**Memo on band gap, formation energy and mean nearest-neighbour distance of crystals that contain lithium**

Below are the band gap, formation energy and mean nearest-neighbour distance for 8 crystals that contain lithium. All values come from PBE calculations that I ran in Quantum ESPRESSO.

```
crystal	structure	band gap (eV)	formation energy (eV/atom)	mean nearest-neighbour distance (Å)
CsLiTa2O6	Amm2	2.754	-2.5053	2.02
LiAlO2	P4_12_12	4.662	-2.7222	1.82
LiBS2	R3m	1.056	-0.5365	1.97
LiHf2	I4/mmm	0.000	0.1402	3.04
Li3VO4	Pmn2_1	3.953	-2.3988	1.82
NaLiIn2O2	P4/mmm	0.000	-0.9716	2.26
LiFeAs	P4/nmm	0.000	-0.4224	2.46
Li2NbVO6	R3	2.584	-2.4311	1.85
```

I see a tendency for the band gap to run against the mean nearest-neighbour distance: where the mean nearest-neighbour distance is larger, the band gap is mostly smaller. I find that CsLiTa2O6 and LiBS2 break the tendency. CsLiTa2O6 has the larger mean nearest-neighbour distance (2.02 Å to 1.97 Å), while its band gap, 2.754 eV, is larger than that of LiBS2, 1.056 eV.